## Table of basal-plane phonon-limited hole mobility at 300 K and basal-plane thermal expansion coefficient at 300 K for crystals of two elements

The following table covers 12 crystals of two elements and gives their basal-plane phonon-limited hole mobility at 300 K and basal-plane thermal expansion coefficient at 300 K as calculated with PBEsol in Quantum ESPRESSO 7.5. For the mobility, the bands were fitted to HSE06 in VASP, and the electron–phonon couplings come from a GGA in Quantum ESPRESSO.

| crystal | structure | basal-plane phonon-limited hole mobility at 300 K (cm²/(V s)) | basal-plane thermal expansion coefficient at 300 K (×10⁻⁶/K) |
|---|---|---|---|
| SiC | wurtzite | 140.01 | 2.21 |
| AlSb | wurtzite | 1000.85 | 3.42 |
| GaP | wurtzite | 267.80 | 4.64 |
| AlAs | wurtzite | 293.01 | 3.63 |
| SiC | P-6m2 | 372.74 | 2.18 |
| ZnSe | wurtzite | 83.00 | 7.24 |
| GaN | wurtzite | 64.87 | 3.80 |
| ZnS | wurtzite | 46.13 | 6.73 |
| CdSe | wurtzite | 45.07 | 3.82 |
| CdS | NiAs type | 20.08 | 16.33 |
| BN | wurtzite | 552.81 | 1.66 |
| AlP | wurtzite | 110.40 | 2.74 |

At 1000.85 cm²/(V s), the basal-plane phonon-limited hole mobility at 300 K of AlSb is the highest in the set. CdS has the lowest, 20.08 cm²/(V s). Crystals with a higher basal-plane phonon-limited hole mobility at 300 K mostly have a smaller basal-plane thermal expansion coefficient at 300 K. Compare ZnSe and CdSe. The basal-plane phonon-limited hole mobility at 300 K of ZnSe is higher, 83.00 cm²/(V s) against 45.07 cm²/(V s), yet its basal-plane thermal expansion coefficient at 300 K of 7.24 ×10⁻⁶/K is larger than the 3.82 ×10⁻⁶/K of CdSe. The pair of AlSb and SiC (wurtzite) likewise runs against the trend. Although AlSb has a higher basal-plane phonon-limited hole mobility at 300 K (1000.85 cm²/(V s), against 140.01 cm²/(V s)), its basal-plane thermal expansion coefficient at 300 K is larger, at 3.42 ×10⁻⁶/K compared with 2.21 ×10⁻⁶/K for SiC (wurtzite).